The following table covers 13 crystals of space group P-3m1. It shows their calculated transverse speed of sound and elastic constant C12, obtained with PBE in CP2K. The mean atomic mass follows from the formula alone. No calculation of the crystal is needed for it.

```
crystal,transverse speed of sound (km/s),mean atomic mass (u),C12 (GPa)
PdPtSe2,0.994,115,114.2
InAuSn2,1.204,137,35.7
AgAuPd6Sn4,1.426,118,115.4
Cd2PbSe3,1.899,111,38.5
Pb3Se2S,1.930,135,25.7
Pb3SeS2,2.003,127,26.6
MnCdS2,2.071,58,60.8
LiSbS2,2.410,48,29.7
Hf2PC,2.781,100,110.5
ScGaCu2O4,3.106,38,72.9
LuGa2InO6,3.224,53,122.2
AlIn2N3,3.812,50,129.2
Sc2AlN3,5.880,26,116.8
```

Of all the crystals here, Sc2AlN3 has the highest transverse speed of sound, with 5.880 km/s. The lowest transverse speed of sound is found for PdPtSe2, with 0.994 km/s. For most crystals here, the mean atomic mass and the transverse speed of sound change in opposite directions. A higher mean atomic mass usually comes with a lower transverse speed of sound. Pb3Se2S and PdPtSe2 go against this tendency. Pb3Se2S has the higher mean atomic mass of the two (135 u and 115 u), but its transverse speed of sound of 1.930 km/s is higher than that of PdPtSe2, which is 0.994 km/s. Another exception is Pb3SeS2 compared with Cd2PbSe3. Pb3SeS2 has the higher mean atomic mass, 127 u against 111 u. Yet its transverse speed of sound is higher, 2.003 km/s compared with 1.899 km/s. Averaged over the 4 crystals that contain selenium, the transverse speed of sound is 1.707 km/s. Averaged over all other crystals, it is 2.879 km/s.

It is worth remembering that some of these crystals exist only on paper. Calculations of this kind cannot show whether all of them can be made.